### Computed volume per atom and density of elemental crystals

The table lists 13 elemental crystals with their volume per atom and density. All values were calculated with PBE+D4 in VASP.

| crystal | structure | volume per atom (Å³) | density (g/cm³) |
|---|---|---|---|
| Cu | Cmcm | 12.04 | 8.8 |
| Al | Immm | 15.83 | 2.8 |
| Al | fcc | 15.86 | 2.8 |
| Ge | Cmmm | 18.58 | 6.5 |
| Hf | bcc | 21.90 | 13.5 |
| Sb | I4/mmm | 26.25 | 7.7 |
| Cl | Cmce | 27.08 | 2.2 |
| Sn | I4_1/amd | 27.17 | 7.3 |
| Te | Cmmm | 30.22 | 7.0 |
| Br | Cmce | 30.85 | 4.3 |
| Te | P3_121 | 32.07 | 6.6 |
| Na | bcc | 36.57 | 1.0 |
| Pb | diamond | 42.06 | 8.2 |

No clear link between the density and the volume per atom appears in these data. The density follows from two quantities. These are the mean atomic mass in u and the volume per atom in Å³. Their quotient times 1.6605 gives the density in g/cm³. Ge and Te (P3_121) agree closely in density, with 6.5 g/cm³ and 6.6 g/cm³. They differ clearly in volume per atom, with 18.58 Å³ and 32.07 Å³.